# Point defects in crystals that contain antimony, calculated density of states near the Fermi level and distance to the site's neighbours

Below are calculated values of the density of states near the Fermi level and distance to the site's neighbours for 10 point defects in crystals that contain antimony. The method throughout was r2SCAN, run in VASP.

| crystal | crystal structure | defect | DOS within 0.4 eV of the Fermi level (states/eV per atom) | mean distance to neighbours (Å) |
|---|---|---|---|---|
| Cu3SbS4 | I-42m | 8.33% Zn | 0.27 | 2.35 |
| SrCu2Sb2 | P4/nmm | 25% Cd | 0.39 | 2.67 |
| AlInSbAs | R3m | 25% Si | 0.43 | 2.72 |
| WMoSb2P2 | Cm | 8.33% Te | 0.24 | 2.72 |
| Ti3Sb | Pm-3n | 25% Ga | 1.38 | 2.81 |
| NaZnSb | P4/nmm | Au-doped, cell of 24 atoms | 0.15 | 2.84 |
| TiSb2 | I4/mcm | Cd-doped, cell of 24 atoms | 0.51 | 3.01 |
| Ag3Sb | Pmm2 | 16.7% Cd | 0.32 | 3.06 |
| SnSb | rock salt | Bi-doped, cell of 32 atoms | 0.43 | 3.13 |
| SrCuSb | P6_3/mmc | 12.5% Lu | 0.33 | 3.30 |

No obvious pattern links the distance to the site's neighbours of these crystals to their density of states near the Fermi level. Distance to the site's neighbours hardly separates Ti3Sb with 25% Ga from Au-doped NaZnSb (2.81 Å and 2.84 Å), whereas density of states near the Fermi level does so clearly (1.38 states/eV per atom and 0.15 states/eV per atom). Of the crystals listed, Ti3Sb with 25% Ga has the highest density of states near the Fermi level, at 1.38 states/eV per atom, whilst Au-doped NaZnSb has the lowest, at 0.15 states/eV per atom.